Covered here: 9 point defects in crystals that contain aluminium, each with its outward shift of the neighbours and defect formation energy as calculated by PET-OMat-S in UPET.

| crystal | crystal structure | defect | mean outward shift of neighbours (Å) | defect formation energy (eV) |
|---|---|---|---|---|
| Nb3Al | Pm-3n | Nb-on-Al antisite, cell of 32 atoms | 0.00 | 0.6 |
| Al5In3P8 | Cm | Al-on-P antisite (site 7 of 8), cell of 32 atoms | 0.15 | 3.5 |
| Nb2AlC | P6_3/mmc | Nb-on-Al antisite, cell of 32 atoms | 0.02 | 1.0 |
| Zn2Al3GaO8 | Cm | Zn vacancy (site 1 of 2), cell of 27 atoms | 0.12 | 5.5 |
| Al3Ga2Sb4As | R3m | Sb vacancy (site 2 of 4), cell of 29 atoms | -0.20 | 2.7 |
| AlGa2InAs4 | P3m1 | As vacancy (next to 3 Ga and 1 In), cell of 31 atoms | -0.16 | 2.6 |
| LiAl2Ir | Heusler | Ir vacancy, cell of 31 atoms | 0.05 | 3.1 |
| AlInSbP | Pmm2 | Al vacancy, cell of 31 atoms | -0.25 | 2.4 |
| GaAlN2 | P3m1 | N-on-Al antisite, cell of 36 atoms | 0.10 | 8.9 |

Crystals with a larger outward shift of the neighbours mostly have a higher defect formation energy as well, though not without exceptions. Consider the Nb-on-Al antisite in Nb2AlC and the Sb vacancy in Al3Ga2Sb4As. Although the outward shift of the neighbours of the Nb-on-Al antisite in Nb2AlC is larger (0.02 Å against -0.20 Å), its defect formation energy is lower: 1.0 eV against 2.7 eV. At 0.15 Å, the outward shift of the neighbours of the Al-on-P antisite in Al5In3P8 is the largest listed. The Al vacancy in AlInSbP sits at the other end with -0.25 Å.

Neutral defects only, with energies for atoms exchanged with the pure elements.